Calculations with r2SCAN in VASP were carried out for 21 ruthenium vacancies. The table gives the resulting defect formation energy, maximum shift of a host atom and outward shift of the neighbours.

```
crystal   crystal structure                                                      defect  defect formation energy (eV)  max. shift of a host atom (Å)  mean outward shift of neighbours (Å)
GaRu              CsCl type                                Ru vacancy, cell of 31 atoms                           0.6                          0.017                                -0.013
TiAlRu2             Heusler                                Ru vacancy, cell of 31 atoms                           2.5                          0.020                                -0.006
Ru3Sb            Cu3Au type                                Ru vacancy, cell of 31 atoms                           0.7                          0.022                                -0.005
Ru                      hcp                                Ru vacancy, cell of 35 atoms                           2.8                          0.026                                -0.002
TaRu3            Cu3Au type                                Ru vacancy, cell of 31 atoms                           2.2                          0.033                                -0.019
Ir5Ru3                 Amm2                  Ru vacancy (site 2 of 3), cell of 31 atoms                           1.7                          0.035                                -0.015
Al4CuRu                R-3m                                Ru vacancy, cell of 23 atoms                           1.8                          0.035                                 0.030
Al2CoRu              P4/mmm                                Ru vacancy, cell of 31 atoms                           1.9                          0.041                                 0.009
IrRu5                   R32        Ru vacancy (next to 3 Ir and 9 Ru), cell of 23 atoms                           2.6                          0.048                                -0.024
MgRuSn4              I4/mcm                                Ru vacancy, cell of 23 atoms                           2.5                          0.051                                -0.020
RuGe              CsCl type                                Ru vacancy, cell of 31 atoms                           1.4                          0.052                                -0.052
Al2Ru                I4/mmm                                Ru vacancy, cell of 26 atoms                           3.2                          0.073                                -0.025
Ru2B3              P6_3/mmc                                Ru vacancy, cell of 39 atoms                           3.1                          0.098                                -0.073
YRu2Si2              I4/mmm                                Ru vacancy, cell of 24 atoms                           2.6                          0.106                                -0.093
NbAlCuRu               Pmmm                                Ru vacancy, cell of 31 atoms                           1.9                          0.146                                -0.071
RuAs2                  Pnnm                                Ru vacancy, cell of 23 atoms                           3.3                          0.151                                -0.061
TiRuO4              P-42_1m                                Ru vacancy, cell of 23 atoms                           5.0                          0.200                                 0.134
Ru4Si3Ge                 R3  Ru vacancy (next to 2 Ge, 6 Ru and 5 Si), cell of 31 atoms                           1.4                          0.216                                -0.069
AlAgRhRu              F-43m                                Ru vacancy, cell of 31 atoms                          -0.6                          0.265                                -0.105
Ru3WO8                 Pmmm                  Ru vacancy (site 1 of 3), cell of 23 atoms                           3.5                          0.280                                 0.226
NbRuO4                 Cmmm                                Ru vacancy, cell of 23 atoms                           1.6                          0.297                                 0.196
```

The defect formation energy ranges from -0.6 eV for the Ru vacancy in AlAgRhRu to 5.0 eV for the Ru vacancy in TiRuO4. No clear relation between the defect formation energy and the maximum shift of a host atom can be seen in this table. The mean defect formation energy is 3.4 eV for the 3 crystals that contain oxygen and 2.0 eV for all other crystals in the table. Only neutral defects are considered, and the energies refer to exchange of atoms with the pure elements.